## Sheets that contain oxygen, calculated ionisation energy, minimum direct gap and electron affinity

I calculated the ionisation energy, minimum direct gap and electron affinity for 8 sheets that contain oxygen with PBE+D3, using GPAW, and list the results below. The crystal structures were relaxed beforehand with PBE+D3(BJ).

| crystal | form | ionisation energy (eV) | minimum direct gap (eV) | electron affinity (eV) |
|---|---|---|---|---|
| CuAuO4F2 | 2 layers | 6.992 | 1.0 | 6.0 |
| AlHO2 | 3 layers | 5.725 | 4.5 | 1.2 |
| MgZnH4O4 | single layer | 3.890 | 2.6 | 1.4 |
| Hg2SiO4 | 2 layers | 6.696 | 3.0 | 4.0 |
| As2O3 | 2 layers | 5.668 | 4.1 | 1.7 |
| SnO | 3 layers | 4.111 | 1.8 | 3.7 |
| Li2TeO3 | 2 layers | 5.402 | 3.6 | 2.1 |
| SnPbO2 | 4 layers | 3.430 | 1.6 | 2.7 |

Crystals with a larger minimum direct gap mostly have a smaller electron affinity. Hg2SiO4 and SnPbO2 go against this: Hg2SiO4 has the larger minimum direct gap of the two (3.0 eV against 1.6 eV), yet its electron affinity is larger (4.0 eV against 2.7 eV).